### Calculated volume per atom, minimum direct gap and density for crystals that contain oxygen

Using VASP at the BEEF-vdW level, we computed the volume per atom, minimum direct gap and density of 14 crystals that contain oxygen. The table collects these results. No calculation is behind the mean atomic mass. The formula of each crystal determines it.

```
crystal,structure,volume per atom (Å³),minimum direct gap (eV),mean atomic mass (u),density (g/cm³)
TiO2,rutile,10.769,1.811,27,4.11
Ca2ScTaO6,Fm-3m,13.271,3.236,40,5.03
SiGeO4,I4_1md,8.892,2.759,27,5.13
K2TaNbO6,Fm-3m,13.164,1.826,45,5.65
Cu2O,Pn-3m,13.763,0.487,48,5.75
KTaO3,Cmmm,13.906,2.869,54,6.40
SnO2,rutile,12.706,0.637,50,6.57
KTaO3,cubic perovskite,13.162,2.816,54,6.76
LaGaO3,cubic perovskite,12.107,3.425,51,7.04
LuNbO4,I4_1/a,12.412,3.817,55,7.40
Bi2SO2,Pnnm,19.036,1.225,96,8.41
ScTaPb2O6,Fm-3m,13.911,2.694,74,8.79
BaHf2PbO6,Imm2,14.738,3.721,80,8.99
LuBiO4,I4_1/a,13.382,0.685,75,9.26
```

The density is highest for LuBiO4, at 9.26 g/cm³, and lowest for TiO2, at 4.11 g/cm³. In most cases, the crystal with the higher mean atomic mass also has the higher density. Bi2SO2 and LuBiO4 go against this. The mean atomic mass is higher for Bi2SO2 (96 u) than for LuBiO4 (75 u), whereas the density of Bi2SO2, 8.41 g/cm³, is lower than that of LuBiO4, 9.26 g/cm³. Why is Bi2SO2 less dense than LuBiO4 when its atoms are heavier? Density is the mean atomic mass divided by the volume per atom, and the volume per atom of Bi2SO2, 19.036 Å³, is well above the 13.382 Å³ of LuBiO4. That is the full explanation. Calculations of this kind do not tell us whether all of these crystals can be made, and some of them exist only on paper.